### Calculated mean nearest-neighbour distance and surface energy for films with (100) faces

For 9 films with (100) faces, the table gives mean nearest-neighbour distance and surface energy. Everything in it was computed with PET-OMAD-S in UPET.

```
crystal       crystal structure    film  mean nearest-neighbour distance (Å)  surface energy (J/m²)
CaAg(100)                  Cmcm   6.1 Å                                2.946                    0.7
TaNbSb2(100)               Imm2   5.5 Å                                2.800                    1.8
WMo(100)                   Cmmm   4.7 Å                                2.621                    3.9
KAuS(100)                  Cmcm  15.7 Å                                2.589                    0.2
Al6Cu(100)                 C2/m   4.4 Å                                2.583                    1.0
Ta2NbC3(100)               C2/m   6.7 Å                                2.157                    1.6
ZrHfO4(100)                P2_1  15.1 Å                                2.057                    1.9
Sc4AlN5(100)               C2/m   9.1 Å                                2.042                    3.4
HfTiO4(100)                Pmma   7.8 Å                                1.912                    0.9
```

The surface energy and the mean nearest-neighbour distance don't appear to be related in any obvious way here. WMo(100) has the highest surface energy in the table (3.9 J/m²), and KAuS(100) has the lowest surface energy (0.2 J/m²).